# Summary of band gaps for crystals of space group I4_1/amd that contain silicon

The band gaps of 6 crystals of space group I4_1/amd that contain silicon were calculated with FLEUR at the WC level and are collected in the table. Relaxation of the structures had been done with PBEsol ahead of these runs. The mean atomic mass column is derived from the formula and is not a result of the runs. WC usually gives band gaps below the measured values.

```
crystal  mean atomic mass (u)  band gap (eV)
SiGe2                      58          0.417
HfSiO4                     45          5.436
SnSiO4                     35          2.229
CaSi2                      32          0.000
Si                         28          0.000
SiO2                       20          6.066
```

Averaged over the 3 crystals that contain oxygen, the band gap is 4.577 eV. For the others it is 0.139 eV. We see no obvious link between band gap and mean atomic mass in this set.